Density and mean nearest-neighbour distance in a set of crystals of space group P4/nmm

Calculations with LDA, run in the unnamed code, provide the density and mean nearest-neighbour distance of the 10 crystals of space group P4/nmm listed below. The mean atomic mass is obtained from the formula, not from the computational results.

| crystal | mean atomic mass (u) | density (g/cm³) | mean nearest-neighbour distance (Å) |
|---|---|---|---|
| CdAuSb | 143.71 | 10.02 | 2.79 |
| LaBiSe2O | 104.37 | 7.27 | 2.58 |
| LaMnGe | 88.83 | 7.49 | 2.62 |
| LaFeAsSe | 87.16 | 7.54 | 2.63 |
| LaBiS2O | 85.60 | 6.54 | 2.50 |
| TiAg | 77.87 | 8.07 | 2.79 |
| LaFeAsS | 75.43 | 6.73 | 2.56 |
| LiTlSO | 64.84 | 7.12 | 2.31 |
| LiLaSO | 48.48 | 4.88 | 2.36 |
| KCoO2 | 32.51 | 4.11 | 2.01 |

As a rule, those crystals whose density is higher also have a mean nearest-neighbour distance that is larger. Not every crystal fits. LiTlSO has a higher density than LaBiS2O (7.12 g/cm³ against 6.54 g/cm³), but a smaller mean nearest-neighbour distance (2.31 Å against 2.50 Å).